In this section I turn to 9 crystals with the cubic perovskite structure that contain oxygen. Their density of states near the Fermi level, mean nearest-neighbour distance, density and band gap, as listed below, come from calculations with MS2 that I carried out in VASP 6.6.1.

```
crystal,DOS within 0.2 eV of the Fermi level (states/eV per atom),mean nearest-neighbour distance (Å),density (g/cm³),band gap (eV)
BaCrO3,0.70,2.115,6.61,0.000
AlGaO3,0.40,1.962,5.05,0.000
BaMoO3,0.38,2.185,7.11,0.000
BaWO3,0.34,2.184,9.34,0.000
BaNbO3,0.25,2.231,6.61,0.000
BaFeO3,0.22,2.118,6.69,0.000
SrRuO3,0.22,2.137,6.39,0.000
AlInO3,0.20,1.983,6.41,0.000
BaPbO3,0.16,2.331,8.17,0.000
```

By and large, density and mean nearest-neighbour distance move in the same direction in this table. I note an exception in BaCrO3 and SrRuO3. Although BaCrO3 has a higher density (6.61 g/cm³) than SrRuO3 (6.39 g/cm³), its mean nearest-neighbour distance of 2.115 Å is smaller than the 2.137 Å found for SrRuO3. BaWO3 and BaNbO3 also run against the tendency: the density is 9.34 g/cm³ for BaWO3 and 6.61 g/cm³ for BaNbO3, yet the mean nearest-neighbour distance is 2.184 Å for BaWO3 and 2.231 Å for BaNbO3, so the mean nearest-neighbour distance of BaWO3 is smaller. The series BaCrO3 2.115 Å, BaMoO3 2.185 Å, BaWO3 2.184 Å, in which only one element changes down a group, shows no consistent rise or fall in the mean nearest-neighbour distance.